## Calculated surface energy, mean nearest-neighbour distance and minimum direct gap for films with (110) faces

The table below lists the surface energy, mean nearest-neighbour distance and minimum direct gap of 10 films with (110) faces, all calculated with WC in SIESTA.

```
crystal,crystal structure,film,surface energy (J/m²),mean nearest-neighbour distance (Å),minimum direct gap (eV)
TlCuSe2(110),I-42d,6.2 Å,0.4,2.4412,0.3
GeSnTe2(110),P4/mmm,12.2 Å,0.2,2.8853,0.5
LiZnP(110),half-Heusler,14.2 Å,0.8,2.4441,1.4
GaAs(110),zinc blende,4.0 Å,0.6,2.4192,1.8
CdS(110),zinc blende,8.3 Å,0.5,2.4826,1.8
SrTe(110),rock salt,9.5 Å,0.7,3.2051,2.1
Sr2SnO4(110),Cmce,13.0 Å,1.2,2.1592,2.2
NbBO4(110),I4_1/amd,6.5 Å,1.6,1.5793,2.7
CdCN2(110),I-42d,10.3 Å,0.3,1.4744,2.9
ZnF2(110),rutile,6.7 Å,0.5,1.9736,3.8
```

The minimum direct gap ranged from 0.3 eV for TlCuSe2(110) to 3.8 eV for ZnF2(110), so these two crystals had the smallest and the largest minimum direct gap in the set. The minimum direct gap and the mean nearest-neighbour distance mostly ran in opposite directions: crystals with a larger minimum direct gap generally showed a smaller mean nearest-neighbour distance. Comparing SrTe(110) with TlCuSe2(110) went against the tendency: the minimum direct gap of SrTe(110) was larger (2.1 eV against 0.3 eV), yet its mean nearest-neighbour distance was larger (3.2051 Å against 2.4412 Å).